# Volume per atom, density and formation energy of crystals that contain tin

Calculated volume per atom, density and formation energy for 12 crystals that contain tin (PBEsol, VASP). Unlike the other columns, the mean atomic mass follows from the formula alone.

| crystal | structure | volume per atom (Å³) | mean atomic mass (u) | density (g/cm³) | formation energy (eV/atom) |
|---|---|---|---|---|---|
| SnC3O8 | Cmmm | 9.16 | 23.6 | 4.3 | 0.0842 |
| Ni4CuAgSn2 | R3m | 13.62 | 80.5 | 9.8 | -0.0212 |
| SnF2 | P4_12_12 | 17.38 | 52.2 | 5.0 | -2.2575 |
| Ag3Sn | Pmmn | 18.16 | 110.6 | 10.1 | -0.0521 |
| Ag2AuSn | Pmmn | 18.26 | 132.9 | 12.1 | -0.0914 |
| MgCdCu4Sn2S8 | P-42m | 20.49 | 55.3 | 4.5 | -0.5329 |
| Zn2SnTeSe2 | Imm2 | 22.26 | 89.2 | 6.7 | -0.3135 |
| Si5Sn3 | P-43m | 25.02 | 62.1 | 4.1 | 0.1334 |
| Si2Ge4SnPb | I-4 | 25.34 | 84.1 | 5.5 | 0.1139 |
| Sn4Te2SeS5 | Cm | 25.87 | 80.8 | 5.2 | -0.3114 |
| GeSn3Te4 | Pm-3m | 29.82 | 117.4 | 6.5 | -0.2157 |
| La5Sn3I | P6_3/mcm | 31.23 | 130.8 | 7.0 | -0.9408 |

The highest formation energy in the table is that of Si5Sn3 (0.1334 eV/atom), the lowest that of SnF2 (-2.2575 eV/atom). The volume per atom does not follow the formation energy in any obvious way across these crystals.